# Minimum direct gap, ionisation energy and electron affinity computed for a set of films with (101) faces that contain oxygen

This table holds the minimum direct gap, ionisation energy and electron affinity for 11 films with (101) faces that contain oxygen. None of it is measured: the numbers were computed with HSE06@PBE, using GPAW 26.7.0. The crystal structures were relaxed beforehand with PBEsol, not with the method used for these values.

```
crystal        crystal structure                     film  minimum direct gap (eV)  ionisation energy (eV)  electron affinity (eV)
LaBiSe2O(101)             P4/nmm                    7.9 Å                    0.830                    4.81                   3.984
Bi2SeO2(101)              I4/mmm                   11.1 Å                    2.199                    5.10                   2.988
Zr5Se2O8(101)                  –  15 Å, Se at the surface                    2.423                    6.37                   3.944
Zr5S2O8(101)                   –   15 Å, S at the surface                    3.540                    7.71                   4.165
GeO2(101)                 rutile                    7.3 Å                    3.542                    8.72                   5.181
ZnGa2S3O(101)                  –    9 Å, O at the surface                    3.751                    7.56                   3.804
HfGeO4(101)               I4_1/a                    8.8 Å                    5.204                    7.53                   2.411
ZrSiO4(101)               I4_1/a                   12.9 Å                    5.755                    7.17                   1.527
SiO2(101)                 rutile                    9.0 Å                    5.765                    8.40                   2.637
ZrO2(101)                      –   15 Å, O at the surface                    5.822                    7.99                   2.283
BeO(101)                P4_2/mnm                   11.6 Å                    7.252                    8.59                   1.340
```

The minimum direct gap and the electron affinity mostly move in opposite directions here, with a few crystals out of step. Take GeO2(101) (minimum direct gap 3.542 eV, electron affinity 5.181 eV) and Bi2SeO2(101) (minimum direct gap 2.199 eV, electron affinity 2.988 eV). The first has the larger minimum direct gap, but its electron affinity is larger, which goes against the trend.